Calculated with PBEsol in VASP 6.6.1: volume per atom and density for 10 crystals of space group P4/mmm. Mean atomic mass is not a calculated result. It follows from the formula.

| crystal | volume per atom (Å³) | density (g/cm³) | mean atomic mass (u) |
|---|---|---|---|
| RbNaH2 | 20.861 | 2.20 | 27.62 |
| Sr2AlBiO6 | 12.922 | 6.52 | 50.72 |
| NaBr2Cl | 31.485 | 2.88 | 54.56 |
| Fe6GeSnC2 | 10.459 | 8.74 | 55.04 |
| Zn2Fe6SeC | 13.205 | 7.00 | 55.68 |
| LuSc2BiO6 | 12.736 | 7.43 | 56.99 |
| Cs2NaLaCl6 | 34.128 | 3.12 | 64.04 |
| TaCo7 | 11.085 | 11.11 | 74.19 |
| TaNbC2 | 10.982 | 11.26 | 74.47 |
| CsAgPb2I6 | 46.812 | 5.03 | 141.66 |

The largest volume per atom belongs to CsAgPb2I6 (46.812 Å³), the smallest volume per atom to Fe6GeSnC2 (10.459 Å³). Volume per atom tends to be smaller where density is higher. Compare CsAgPb2I6 and RbNaH2. CsAgPb2I6 has a higher density (5.03 g/cm³ vs 2.20 g/cm³), but its volume per atom is larger: 46.812 Å³ vs 20.861 Å³. The mean atomic mass of CsAgPb2I6 is 141.66 u, that of RbNaH2 is 27.62 u. This outweighs the larger volume per atom of CsAgPb2I6, so CsAgPb2I6 is the denser of the two. The 3 crystals that contain carbon have a mean volume per atom of 11.549 Å³, the rest 24.290 Å³.